Data on maximum zone-centre phonon frequency without LO shift, density and minimum optical phonon frequency for crystals that contain lithium

This table contains calculated maximum zone-centre phonon frequency without LO shift, density and minimum optical phonon frequency for 9 crystals that contain lithium. Method: PBEsol. Program: GPAW.

```
crystal        structure  max. phonon at Γ, no LO shift (cm⁻¹)  density (g/cm³)  min. optical phonon at Γ (cm⁻¹)
LiAl               Fd-3m                                369.56            1.768                           270.84
Li3PS4             I-42m                                529.57            1.927                            87.83
Li2ICl              P3m1                                393.54            2.812                            51.22
CaLiGa             P-6m2                                343.26            2.845                            48.48
LiBeAs            P4/nmm                                563.66            3.515                           112.05
BaLi2Ga2          I4/mmm                                316.22            4.119                            77.95
LiScCo4Se8         F-43m                                342.15            5.761                            77.60
BaLiBi             P-6m2                                337.66            5.990                            63.40
LiHgAs      half-Heusler                                241.14            7.554                           117.27
```

The highest density in the table belongs to LiHgAs (7.554 g/cm³), the lowest density to LiAl (1.768 g/cm³). Where the maximum zone-centre phonon frequency without LO shift is higher, the density is mostly lower. An exception is LiBeAs: its maximum zone-centre phonon frequency without LO shift is higher than that of LiAl (563.66 cm⁻¹ against 369.56 cm⁻¹), but its density is higher (3.515 g/cm³ against 1.768 g/cm³). For CaLiGa and LiScCo4Se8, the maximum zone-centre phonon frequency without LO shift is 343.26 cm⁻¹ and 342.15 cm⁻¹ respectively, nearly the same, whereas the density is 2.845 g/cm³ and 5.761 g/cm³.